## Films that contain nitrogen and their surface energy and mean nearest-neighbour distance

Each row is one of 7 films that contain nitrogen. The columns give the surface energy and mean nearest-neighbour distance. These are calculated values (CHGNet 0.3.0+D3(BJ), the chgnet package).

| crystal | crystal structure | film | surface energy (J/m²) | mean nearest-neighbour distance (Å) |
|---|---|---|---|---|
| Si3N4(0001) | P6_3/m | 4.4 Å | 2.63 | 1.675 |
| Si2GeN4(001) | P2_1/m | 13.6 Å | 1.98 | 1.747 |
| MgSiN2(100) | Pna2_1 | 13.3 Å | 1.97 | 1.800 |
| Ge3N4(0001) | P6_3/m | 7.7 Å | 1.67 | 1.814 |
| Sc2InN3(100) | C2/m | 14.4 Å | 1.48 | 2.183 |
| AlGa4InN6(010) | Cm | 14.7 Å | 1.35 | 1.924 |
| YSc2InN4(100) | I-4m2 | 11.6 Å | 0.90 | 2.222 |

As a rule, a higher surface energy comes with a smaller mean nearest-neighbour distance. There may be exceptions. Not all crystals follow it. Sc2InN3(100) has a higher surface energy than AlGa4InN6(010), 1.48 J/m² versus 1.35 J/m². Its mean nearest-neighbour distance, however, is larger: 2.183 Å versus 1.924 Å. Si3N4(0001) has the highest surface energy in the table, with 2.63 J/m². YSc2InN4(100) has the lowest surface energy, with 0.90 J/m².